The following table holds the maximum gap near the Fermi level and defect formation energy of 7 point defects in crystals that contain carbon. All values come from calculations with PBE in VASP 6.6.1.

```
crystal  crystal structure                                                      defect  max. gap near the Fermi level (eV)  defect formation energy (eV)
C                  diamond                           Li interstitial, cell of 33 atoms                                 4.0                         8.411
Si4SnC5              I-4m2            Si-on-C antisite (site 1 of 3), cell of 50 atoms                                 1.0                         3.163
GeSiC2                 R3m  Ge-on-C antisite (next to 1 Ge and 3 Si), cell of 28 atoms                                 1.3                         3.086
SrC2                  C2/c                           Sr interstitial, cell of 25 atoms                                 2.5                         3.083
SiC               wurtzite                          C-on-Si antisite, cell of 48 atoms                                 2.3                         2.932
HfC                 P6_3mc                            H interstitial, cell of 33 atoms                                 0.7                         0.299
ZrC            zinc blende                            O interstitial, cell of 33 atoms                                 0.5                        -1.837
```

The Li interstitial in C gives the highest defect formation energy, 8.411 eV. At the other end, the O interstitial in ZrC gives -1.837 eV. Sorting by maximum gap near the Fermi level, we find that the defect formation energy mostly rises along with it. The Sr interstitial in SrC2 departs from this tendency. Its maximum gap near the Fermi level is larger than that of the Si-on-C antisite in Si4SnC5 (2.5 eV against 1.0 eV), but its defect formation energy is lower (3.083 eV against 3.163 eV).